**Crystals that contain sulfur: elastic constants C33**

For 16 crystals that contain sulfur, elastic constants C33 were calculated with PET-OMat-S, using UPET. The table gives the results. The formula alone gives the mean atomic mass. It is not an output of the calculations.

| crystal | structure | mean atomic mass (u) | C33 (GPa) |
|---|---|---|---|
| MgPbS2 | P3m1 | 74 | 61 |
| Zn2SnS3 | P-3m1 | 58 | 120 |
| Pb2TeS | P4/mmm | 144 | 109 |
| Cu4As2S | P4/mmm | 62 | 160 |
| CdPb3S4 | R-3m | 108 | 83 |
| KGdRu2S6 | P4/mmm | 59 | 162 |
| Cd4TeSe2S | P3m1 | 96 | 74 |
| CaSnS3 | R3m | 51 | 51 |
| CuPb2S3 | P-6 | 96 | 31 |
| Ba2CeWS6 | P4/mmm | 79 | 132 |
| CdCuS2 | P3m1 | 60 | 116 |
| Ti3SeS2 | P-6m2 | 48 | 298 |
| Hg5TeSe2S2 | R3m | 135 | 72 |
| BaPb2S3 | P-3m1 | 108 | 69 |
| GePb3S4 | P4/mmm | 103 | 128 |
| Li2BeSnS4 | I-4 | 34 | 59 |

In this table, mean atomic mass and elastic constant C33 show no clear relation. 298 GPa for Ti3SeS2 is the highest elastic constant C33 listed. The lowest is 31 GPa, for CuPb2S3.

These results say nothing about whether each crystal can be made. A few exist only on paper.